# Crystals that contain scandium: minimum optical phonon frequency and density

I ran PET-MAD-S 1.6+D3(BJ) calculations in UPET on 9 crystals that contain scandium, and the table below collects their minimum optical phonon frequency and density.

| crystal | structure | min. optical phonon at Γ (cm⁻¹) | density (g/cm³) |
|---|---|---|---|
| ScAlN2 | P-4m2 | 285 | 3.390 |
| ScAl3B2N6 | P1 | 242 | 3.536 |
| Sc3Al4InN8 | R-3m | 172 | 4.987 |
| YSc2InN4 | C2/m | 131 | 5.874 |
| Y3Sc2GaN6 | Cm | 122 | 5.435 |
| Sc4GaN5 | C2/m | 118 | 4.908 |
| Sc2Al2GaN5 | R-3m | 114 | 4.938 |
| MgScSe2I | I-4m2 | 40 | 4.055 |
| YSc2Al2N5 | Imm2 | -189 | 4.651 |

Sorting by density does not bring the minimum optical phonon frequency into any recognisable order. The crystals that contain yttrium, 3 in number, average 5.320 g/cm³ in density, while the rest average 4.302 g/cm³. I find the highest density for YSc2InN4 (5.874 g/cm³) and the lowest for ScAlN2 (3.390 g/cm³). In the phonon table, a negative frequency marks an imaginary mode. Where one appears, the structure is not stable in this form.